Elemental crystals: density of states near the Fermi level, mean nearest-neighbour distance, density and Fermi velocity

The table below lists the density of states near the Fermi level, mean nearest-neighbour distance, density and Fermi velocity of 18 elemental crystals, calculated with PBEsol+SOC in VASP.

| crystal | DOS within 0.2 eV of the Fermi level (states/eV per atom) | mean nearest-neighbour distance (Å) | density (g/cm³) | mean Fermi velocity (×10⁵ m/s) |
|---|---|---|---|---|
| Sn (I4/mmm) | 0.52 | 3.28 | 7.47 | 15.3 |
| Ta (fcc) | 1.29 | 2.95 | 16.54 | 5.4 |
| Ag (fcc) | 0.26 | 2.86 | 10.79 | 14.1 |
| Cu (fcc) | 0.30 | 2.52 | 9.29 | 11.0 |
| Rb (bcc) | 0.89 | 4.82 | 1.65 | 7.3 |
| Ti (bcc) | 2.15 | 2.78 | 4.82 | 3.1 |
| Pb (fcc) | 0.51 | 3.49 | 11.45 | 13.4 |
| Ir (hcp) | 1.16 | 2.71 | 22.50 | 4.9 |
| Li (bcc) | 0.48 | 2.98 | 0.56 | 8.3 |
| Na (bcc) | 0.46 | 3.61 | 1.05 | 10.6 |
| W (bcc) | 0.41 | 2.72 | 19.62 | 8.1 |
| Ti (hcp) | 1.07 | 2.84 | 4.76 | 2.7 |
| K (bcc) | 0.75 | 4.51 | 0.92 | 8.1 |
| W (fcc) | 1.00 | 2.83 | 19.02 | 4.7 |
| Ir (fcc) | 0.91 | 2.71 | 22.61 | 7.4 |
| Ta (bcc) | 1.37 | 2.84 | 17.05 | 5.9 |
| Hf (bcc) | 1.77 | 3.01 | 14.05 | 4.0 |
| Ba (bcc) | 1.24 | 4.22 | 3.93 | 3.7 |

- Among the entries, Sn has the highest Fermi velocity, at 15.3 ×10⁵ m/s, and Ti (hcp) has the lowest Fermi velocity, at 2.7 ×10⁵ m/s.
- Ordering the crystals by density of states near the Fermi level shows that the Fermi velocity mostly runs the other way. Those with a higher density of states near the Fermi level usually have a lower Fermi velocity.
- A counterexample is provided by Sn and W (bcc). The former has the higher density of states near the Fermi level, 0.52 states/eV per atom as opposed to 0.41 states/eV per atom, but the higher Fermi velocity, 15.3 ×10⁵ m/s as opposed to 8.1 ×10⁵ m/s.
- Ta (bcc) and Ti (hcp) also depart from the tendency. The density of states near the Fermi level of Ta (bcc) is higher (1.37 states/eV per atom compared with 1.07 states/eV per atom), but its Fermi velocity is higher, at 5.9 ×10⁵ m/s against 2.7 ×10⁵ m/s for Ti (hcp).